Maximum zone-centre phonon frequency without LO shift, mean nearest-neighbour distance and minimum optical phonon frequency of crystals with the spinel structure

Calculated quantities: maximum zone-centre phonon frequency without LO shift, mean nearest-neighbour distance and minimum optical phonon frequency. Set: 8 crystals with the spinel structure. Method: SevenNet-0+D3(BJ). Program: SevenNet.

```
crystal	max. phonon at Γ, no LO shift (cm⁻¹)	mean nearest-neighbour distance (Å)	min. optical phonon at Γ (cm⁻¹)
MgAl2S4	434.90	2.39	119
Sc2CdO4	634.83	2.14	117
ZnGa2O4	673.40	1.99	115
ZnAl2S4	440.33	2.34	114
HfZn2O4	778.33	2.02	105
Al2CdS4	417.64	2.44	94
Zn2PbO4	569.87	2.12	90
Al2HgS4	415.58	2.44	71
```

Maximum zone-centre phonon frequency without LO shift and mean nearest-neighbour distance tend to move in opposite directions in this table. Compare Sc2CdO4 (maximum zone-centre phonon frequency without LO shift 634.83 cm⁻¹, mean nearest-neighbour distance 2.14 Å) with Zn2PbO4 (maximum zone-centre phonon frequency without LO shift 569.87 cm⁻¹, mean nearest-neighbour distance 2.12 Å). Here the crystal with the higher maximum zone-centre phonon frequency without LO shift has the larger mean nearest-neighbour distance.